# Results table: formation energy, mean nearest-neighbour distance and density of crystals that contain hafnium

The table below lists the formation energy, mean nearest-neighbour distance and density of 9 crystals that contain hafnium, calculated with PBEsol in GPAW.

| crystal | structure | formation energy (eV/atom) | mean nearest-neighbour distance (Å) | density (g/cm³) |
|---|---|---|---|---|
| ZrHf2TiS8 | I-42m | −1.33 | 2.4251 | 5.29 |
| HfSiN2O | Cm | −1.79 | 1.7785 | 5.87 |
| HfSi2SnO8 | I-4m2 | −2.67 | 1.7206 | 6.16 |
| HfTaV2Si4 | Pmmm | −0.35 | 2.5346 | 8.16 |
| HfTiCu2Ge2 | Cmmm | −0.53 | 2.5563 | 9.18 |
| HfCo6SiGe5 | P6mm | −0.42 | 2.4184 | 9.35 |
| Hf2SnO6 | P-3m1 | −2.84 | 2.1796 | 9.78 |
| HfTiMoN3 | P3m1 | −1.34 | 2.1530 | 9.87 |
| HfTa5N6 | P-6m2 | −1.34 | 2.1947 | 15.24 |

Crystals with a larger mean nearest-neighbour distance mostly have a higher formation energy as well, though not in every case. Compare Hf2SnO6 with HfSiN2O. The mean nearest-neighbour distance of Hf2SnO6 is larger (2.1796 Å against 1.7785 Å), yet its formation energy (−2.84 eV/atom) is lower than that of HfSiN2O (−1.79 eV/atom).